# Germanium-doped crystals that contain sulfur, calculated change in volume per atom and distance to the site's neighbours

The change in volume per atom and distance to the site's neighbours below were calculated for 7 germanium-doped crystals that contain sulfur with SevenNet-0+D3(BJ), using SevenNet 0.13.0.

| crystal | crystal structure | defect | change in volume (%) | mean distance to neighbours (Å) |
|---|---|---|---|---|
| Ga4TeSe2S | P3m1 | Ge-doped, cell of 32 atoms | −0.508 | 2.595 |
| GaS | P6_3/mmc | Ge-doped, −2.25% biaxial strain in the (0001) plane, cell of 32 atoms | 0.239 | 2.361 |
| Ga3InS6 | R3 | Ge-doped, cell of 40 atoms | −0.538 | 2.595 |
| Li3PS4 | Fmm2 | Ge-doped, −0.75% biaxial strain in the (110) plane, cell of 32 atoms | 1.498 | 2.226 |
| AlGaSeS | P3m1 | Ge-doped, cell of 32 atoms | −0.217 | 2.378 |
| HfSeS | P-3m1 | Ge-doped, cell of 24 atoms | −0.528 | 2.496 |
| Al2CdS4 | I-4 | Ge-doped, cell of 35 atoms | 0.116 | 2.260 |

Of all entries, Ge-doped Li3PS4 has the largest change in volume per atom (1.498 %) and Ge-doped Ga3InS6 the smallest (−0.538 %). As change in volume per atom rises, distance to the site's neighbours mostly falls. Compare Ge-doped Ga4TeSe2S with Ge-doped HfSeS. With −0.508 %, Ge-doped Ga4TeSe2S has the larger change in volume per atom (against −0.528 %), yet its distance to the site's neighbours of 2.595 Å is larger than the 2.496 Å of Ge-doped HfSeS.